Maximum gap near the Fermi level, substitution energy and change in volume per atom of point defects in crystals that contain indium

The following table gives calculated values of maximum gap near the Fermi level, substitution energy and change in volume per atom for 10 point defects in crystals that contain indium. All calculations used LDA and were run in CP2K.

```
crystal    crystal structure                      defect  max. gap near the Fermi level (eV)  substitution energy (eV)  change in volume (%)
Al3InO6                   R3  Ge-doped, cell of 40 atoms                                3.33                     5.945                 1.501
InN                 wurtzite  Se-doped, cell of 48 atoms                                0.29                     3.801                 0.151
ScInN2                 P-3m1  Sn-doped, cell of 36 atoms                                0.57                     0.350                −0.133
Al2GaInP4              P-42m  Sn-doped, cell of 32 atoms                                1.40                     1.217                −0.213
AlGaInP3                P3m1  Si-doped, cell of 36 atoms                                0.92                     1.841                −0.302
GaIn2P3                 P3m1  Cd-doped, cell of 24 atoms                                0.39                     0.980                −0.443
AlInP2                   R3m  Hg-doped, cell of 28 atoms                                1.07                     1.361                −0.460
ZnIn2Se4                 I-4  Hg-doped, cell of 35 atoms                                0.76                     1.635                −0.627
Al2InAs3                C222   P-doped, cell of 24 atoms                                1.20                    −0.160                −0.899
Al5InSb6                  Pm  Se-doped, cell of 24 atoms                                0.22                     0.049                −1.091
```

As a rule, though not without exception, a crystal with a higher substitution energy also has a larger change in volume per atom. Compare Hg-doped ZnIn2Se4 and Sn-doped ScInN2: the substitution energy is 1.635 eV for Hg-doped ZnIn2Se4 and 0.350 eV for Sn-doped ScInN2, so Hg-doped ZnIn2Se4 has the higher substitution energy. Its change in volume per atom, however, is smaller: −0.627 % against −0.133 %. Of all entries, Ge-doped Al3InO6 has the highest substitution energy (5.945 eV) and P-doped Al2InAs3 the lowest (−0.160 eV).